This table holds the calculated ionisation energy and band gap of 9 sheets that contain cadmium. The calculations were done in VASP at the HSE06 level. Before these calculations, all structures were relaxed with PBE+D3(BJ).

```
crystal                     form  ionisation energy (eV)  band gap (eV)
CdF2          parallel, F over F                   10.37           5.65
CdCl2       parallel, Cl over Cl                    8.94           5.23
MgCdCl4             single layer                    8.87           5.69
MgCdBr2Cl2          single layer                    8.12           4.92
CdBr2                   3 layers                    8.03           4.18
CdI2                single layer                    6.96           3.44
ZnCdP2S6                2 layers                    6.81           3.25
CdPbI4              single layer                    6.66           3.17
Cd2AsI              single layer                    4.58           1.07
```

- The band gap is largest for MgCdCl4 (5.69 eV) and smallest for Cd2AsI (1.07 eV).
- On the whole, a larger band gap tends to come with a higher ionisation energy.
- MgCdCl4 and CdF2 go against this tendency. With a band gap of 5.69 eV, MgCdCl4 is above CdF2 (5.65 eV), while the ionisation energy of MgCdCl4, 8.87 eV, is lower than that of CdF2, 10.37 eV.
- The mean band gap is 2.56 eV for the 3 crystals that contain iodine and 4.82 eV for all others.